### Computed mean nearest-neighbour distance and density for crystals that contain tin

For this numerical experiment the mean nearest-neighbour distance and density of 11 crystals that contain tin were calculated with PBE+D3, using CP2K, and the results are collected in the following table.

<table>
<tr><th>crystal</th><th>mean nearest-neighbour distance (Å)</th><th>density (g/cm³)</th></tr>
<tr><td>CdSnAsP (R3m)</td><td>2.5894</td><td>5.058</td></tr>
<tr><td>GeSn3Te8 (P2/m)</td><td>3.0195</td><td>6.605</td></tr>
<tr><td>SnO2 (P3_221)</td><td>1.9715</td><td>4.870</td></tr>
<tr><td>CuAgSnSe3 (Cm)</td><td>2.4688</td><td>5.731</td></tr>
<tr><td>SiGe2SnO8 (Pmmm)</td><td>1.8818</td><td>5.781</td></tr>
<tr><td>ZnSnO3 (C2/m)</td><td>1.9962</td><td>5.850</td></tr>
<tr><td>SnSe2 (Fd-3m)</td><td>2.7556</td><td>5.542</td></tr>
<tr><td>ZnCu2SnSe3S (Cm)</td><td>2.3633</td><td>5.377</td></tr>
<tr><td>Sn2Se3S (P-3m1)</td><td>2.7103</td><td>5.398</td></tr>
<tr><td>Zn2CdSnO4 (P4mm)</td><td>2.1000</td><td>5.850</td></tr>
<tr><td>SiSn (zinc blende)</td><td>2.6290</td><td>4.356</td></tr>
</table>

The values of mean nearest-neighbour distance give no useful indication of the density within this set of crystals. A close match in mean nearest-neighbour distance between SnO2 and ZnSnO3, 1.9715 Å compared with 1.9962 Å, does not carry over to the density, which is 4.870 g/cm³ for the former and 5.850 g/cm³ for the latter. The density of GeSn3Te8, 6.605 g/cm³, is the highest in the set, whereas that of SiSn, 4.356 g/cm³, is the lowest.